# Computed electron affinity and ionisation energy for films with (10-10) faces

Each row of the table belongs to one of 8 films with (10-10) faces and gives electron affinity and ionisation energy, calculated with LDA in VASP 6.6.1. All structures come from an earlier relaxation with r2SCAN, a different method.

```
crystal,crystal structure,film,electron affinity (eV),ionisation energy (eV)
CdS(10-10),wurtzite,7.1 Å,4.7,6.2
Ga6SbAs5(10-10),P31m,18.2 Å,4.4,4.9
LiAgCl2(10-10),R-3m,8.6 Å,4.3,6.1
GeSn(10-10),wurtzite,"7.5 Å, H-capped",3.9,4.6
SiGe(10-10),wurtzite,"16.9 Å, H-capped",3.8,4.4
ZrHfC2(10-10),R-3m,3.8 Å,3.6,3.9
CsCdBr3(10-10),P6_3/mmc,13.2 Å,3.1,6.0
Na3P(10-10),P6_3/mmc,4.3 Å,2.4,2.5
```

With 6.2 eV, CdS(10-10) has the highest ionisation energy in the table, while Na3P(10-10) has the lowest, 2.5 eV. Crystals with a larger electron affinity mostly have a higher ionisation energy as well, though not without exceptions. Against the trend, the ionisation energy of GeSn(10-10) (4.6 eV) is lower than that of CsCdBr3(10-10) (6.0 eV), even though the electron affinity of GeSn(10-10) is larger, 3.9 eV against 3.1 eV.